## Calculated distance to the site's neighbours and density of states near the Fermi level across gallium-doped crystals

For 10 gallium-doped crystals, the distance to the site's neighbours and density of states near the Fermi level listed here were calculated with PBEsol, using the unnamed plane-wave code.

```
crystal   crystal structure                      defect  mean distance to neighbours (Å)  DOS within 0.4 eV of the Fermi level (states/eV per atom)
ZrB2                 P6/mmm  Ga-doped, cell of 24 atoms                             2.00                                                       0.11
Ag5Pb2O6              P-31m  Ga-doped, cell of 26 atoms                             2.03                                                       0.08
TaSiC2                  R3m  Ga-doped, cell of 64 atoms                             2.06                                                       0.33
CoSi              CsCl type  Ga-doped, cell of 32 atoms                             2.46                                                       0.66
FeCo2Ge             Heusler  Ga-doped, cell of 32 atoms                             2.46                                                       1.05
Ti2Si3Ge                 C2  Ga-doped, cell of 36 atoms                             2.68                                                       0.38
AlPt                  P2_13  Ga-doped, cell of 32 atoms                             2.72                                                       0.20
Mn3Al10            P6_3/mmc  Ga-doped, cell of 26 atoms                             2.80                                                       0.52
Ti                      hcp  Ga-doped, cell of 36 atoms                             2.84                                                       1.24
Nb3Si                 Pm-3n  Ga-doped, cell of 32 atoms                             2.87                                                       1.08
```

Crystals with a larger distance to the site's neighbours mostly have a higher density of states near the Fermi level as well. An exception appears with Ga-doped AlPt and Ga-doped CoSi. Although Ga-doped AlPt has the larger distance to the site's neighbours (2.72 Å against 2.46 Å), its density of states near the Fermi level of 0.20 states/eV per atom is lower than the 0.66 states/eV per atom of Ga-doped CoSi. At the top of the range in distance to the site's neighbours stands Ga-doped Nb3Si with 2.87 Å, while Ga-doped ZrB2, with 2.00 Å, sits at the bottom.